## Band gap and electron affinity of films that contain arsenic

In this section we compare 14 films that contain arsenic. With PBEsol in VASP 6.6.1, we calculate their band gap and electron affinity, which the table lists. Before these calculations, we relax the crystal structures with PBE.

| crystal | crystal structure | film | band gap (eV) | electron affinity (eV) |
|---|---|---|---|---|
| BAs(110) | zinc blende | 15.3 Å | 0.230 | 4.89 |
| GaIn2As2P(11-20) | P3m1 | 6.3 Å | 0.535 | 4.57 |
| GaInSbAs(11-20) | P3m1 | 6.6 Å | 0.719 | 4.36 |
| GaAlAs2(11-20) | R3m | 10.2 Å | 0.770 | 4.39 |
| GaIn2SbAs2(100) | Imm2 | 8.8 Å | 0.828 | 4.04 |
| Al2SbAs(11-20) | R3m | 8.5 Å | 0.871 | 4.22 |
| AlGa2SbAs2(100) | I-4m2 | 4.2 Å | 1.009 | 4.00 |
| AlGaInAs3(010) | Imm2 | 8.3 Å | 1.019 | 4.02 |
| Li3As(11-20) | P6/mmm | 9.0 Å | 1.095 | 2.98 |
| LiBeAs(100) | P4/nmm | 11.3 Å | 1.180 | 3.05 |
| Al3AsP2(100) | I-4m2 | 7.9 Å | 1.193 | 4.38 |
| AlGaSbAs(11-20) | P3m1 | 4.2 Å | 1.599 | 3.79 |
| Na3AsS4(001) | P-42_1c | 18.0 Å | 1.603 | 4.29 |
| LaAsO3(001) | P2_1/m | 12.1 Å | 2.640 | 2.46 |

The largest electron affinity we find is that of BAs(110), 4.89 eV, and the smallest electron affinity is that of LaAsO3(001), 2.46 eV. Crystals with a larger band gap tend to have a smaller electron affinity.

Al3AsP2(100) does not follow this trend. Its band gap is larger than that of GaIn2SbAs2(100) (1.193 eV against 0.828 eV), but its electron affinity is larger (4.38 eV against 4.04 eV). The same happens with Na3AsS4(001) and AlGa2SbAs2(100). Na3AsS4(001) has the larger band gap, at 1.603 eV compared with 1.009 eV for AlGa2SbAs2(100), but its electron affinity is larger, at 4.29 eV against 4.00 eV. The band gap is almost the same for LiBeAs(100) (1.180 eV) and Al3AsP2(100) (1.193 eV). Their electron affinities, 3.05 eV and 4.38 eV, are clearly different.